## Point defects in crystals that contain molybdenum compared by maximum shift of a host atom and density of states near the Fermi level

VASP 6.6.1 calculations with r2SCAN gave the maximum shift of a host atom and density of states near the Fermi level of the 16 point defects in crystals that contain molybdenum in the table.

| crystal | crystal structure | defect | max. shift of a host atom (Å) | DOS within 0.4 eV of the Fermi level (states/eV per atom) |
|---|---|---|---|---|
| WMoSi4 | Cmmm | Mo vacancy, cell of 35 atoms | 0.07 | 0.123 |
| TiNb2MoN4 | P3m1 | Mo-on-Nb antisite (site 2 of 2), cell of 32 atoms | 0.02 | 0.379 |
| Al5Mo | P6_322 | Al vacancy (site 2 of 3), cell of 47 atoms | 0.10 | 0.255 |
| AlWMo2 | Heusler | Al vacancy, cell of 31 atoms | 0.19 | 0.776 |
| V2RuMo | Heusler | Mo vacancy, cell of 31 atoms | 0.05 | 0.571 |
| NbWMoSi6 | Fmm2 | O interstitial, cell of 28 atoms | 0.38 | 0.228 |
| TaMoCN | P3m1 | N interstitial, cell of 33 atoms | 0.47 | 0.301 |
| TaMoN2 | P6_3/mmc | Ta-on-Mo antisite, cell of 32 atoms | 0.02 | 0.264 |
| TaWMoP3 | P3m1 | P vacancy (next to 3 Mo and 3 Ta), cell of 23 atoms | 0.11 | 0.491 |
| WMo7N8 | Cm | Mo vacancy (site 5 of 5), cell of 31 atoms | 0.14 | 0.373 |
| ReMoTe2S2 | Imm2 | Mo vacancy, cell of 23 atoms | 0.27 | 0.401 |
| WMoSi2Ge2 | P4mm | Ge vacancy (next to 1 Mo, 5 Si and 4 W), cell of 23 atoms | 0.22 | 0.354 |
| WMo3Si4Ge4 | P4mm | Ge vacancy (next to 5 Ge, 4 Mo and 1 W), cell of 23 atoms | 0.18 | 0.375 |
| W4MoN5 | P-6m2 | Mo vacancy, cell of 39 atoms | 0.14 | 0.437 |
| WMo2C3 | P-6m2 | W vacancy, cell of 23 atoms | 0.09 | 0.274 |
| W2MoSi6 | Fmmm | Si-on-W antisite, cell of 27 atoms | 0.18 | 0.207 |

No pattern connecting density of states near the Fermi level and maximum shift of a host atom emerges from this table.